# Crystals with the rock-salt structure: Poisson's ratio and volume per atom

For each of 8 crystals with the rock-salt structure, the table gives the Poisson's ratio and volume per atom as calculated with r2SCAN in the unnamed plane-wave code.

| crystal | Poisson's ratio | volume per atom (Å³) |
|---|---|---|
| ZnTe | 0.3156 | 23.502 |
| NbC | 0.2238 | 11.252 |
| InN | 0.2534 | 12.610 |
| KCl | 0.2701 | 31.153 |
| ThN | 0.2906 | 17.270 |
| ZrC | 0.2010 | 13.072 |
| InP | 0.2856 | 20.720 |
| InAs | 0.3055 | 22.935 |

Where the volume per atom is larger, the Poisson's ratio is mostly higher too. For KCl and ThN the order is different: KCl has the larger volume per atom (31.153 Å³ versus 17.270 Å³), while its Poisson's ratio (0.2701) is lower than that of ThN (0.2906). Moving one element down its group gives InN 0.2534, InP 0.2856, InAs 0.3055, and the Poisson's ratio increases at each step.